### Results for crystals of three elements: density and mean nearest-neighbour distance

Calculations with PET-OMat-S in UPET 0.3.1 were carried out for 8 crystals of three elements. The table gives the resulting density and mean nearest-neighbour distance. Mean atomic masses are included for reference. They follow from the formula and are not outputs of the calculations.

| crystal | structure | mean atomic mass (u) | density (g/cm³) | mean nearest-neighbour distance (Å) |
|---|---|---|---|---|
| Ga4Te3S3 | Immm | 76 | 5.5 | 2.696 |
| AlIr2Si2 | P-3m1 | 94 | 10.3 | 2.426 |
| Cs6ZnSe4 | P6_3mc | 107 | 4.2 | 3.149 |
| NiPdGe | P6_3/mmc | 79 | 9.5 | 2.520 |
| Y3InN4 | Pm-3m | 55 | 6.3 | 2.435 |
| AlCoCu | Imma | 50 | 6.5 | 2.487 |
| Zn8TeSe7 | R3m | 75 | 5.1 | 2.492 |
| Sc2Sn2Se5 | Cm | 80 | 5.0 | 2.726 |

- Crystals with a higher density tend to have a smaller mean nearest-neighbour distance, although the relation is not strict.
- One departure from the trend concerns NiPdGe and Y3InN4. With a density of 9.5 g/cm³, NiPdGe lies above Y3InN4 at 6.3 g/cm³, but its mean nearest-neighbour distance, 2.520 Å, is larger than that of Y3InN4, 2.435 Å.
- For the 3 crystals that contain selenium, the density averages 4.8 g/cm³. The corresponding figure for the other crystals is 7.6 g/cm³.